For 14 crystals of space group P-4m2, the table gives the elastic constant C33, Young's modulus, elastic constant C13 and minimum optical phonon frequency as calculated with PBEsol in GPAW.

| crystal | C33 (GPa) | Young's modulus (GPa) | C13 (GPa) | min. optical phonon at Γ (cm⁻¹) |
|---|---|---|---|---|
| NaLiHgTe2 | 48 | 30.9 | 23.82 | 31.71 |
| GeSnPb2 | 53 | 43.5 | 31.25 | 21.09 |
| SiPb3 | 48 | 25.2 | 32.41 | 10.12 |
| In3AgSb2Te2 | 58 | 45.9 | 37.00 | 28.89 |
| Ge3Pb | 78 | 68.7 | 38.12 | 41.48 |
| Cd2TeS | 61 | 41.8 | 44.15 | 41.96 |
| HgCdSe2 | 63 | 40.3 | 46.65 | 27.83 |
| Al2SbP | 100 | 91.2 | 50.94 | 91.52 |
| MgHgS2 | 65 | 45.0 | 51.95 | 54.31 |
| Si3Ge | 146 | 143.9 | 58.16 | 114.21 |
| AlBAs2 | 189 | 152.1 | 62.91 | 114.95 |
| CuInS2 | 97 | 70.4 | 65.52 | 64.46 |
| GePbC2 | 225 | 228.7 | 95.13 | 133.90 |
| HfSiC2 | 278 | 104.6 | 133.55 | 210.40 |

Most crystals that have a higher elastic constant C33 also show a higher elastic constant C13. One departure is seen for Ge3Pb, whose elastic constant C33 of 78 GPa is higher than the 63 GPa of HgCdSe2, while its elastic constant C13 of 38.12 GPa is lower than the 46.65 GPa of HgCdSe2. The table places HfSiC2 at one end of the elastic constant C13 range, with 133.55 GPa, and NaLiHgTe2 at the other, with 23.82 GPa.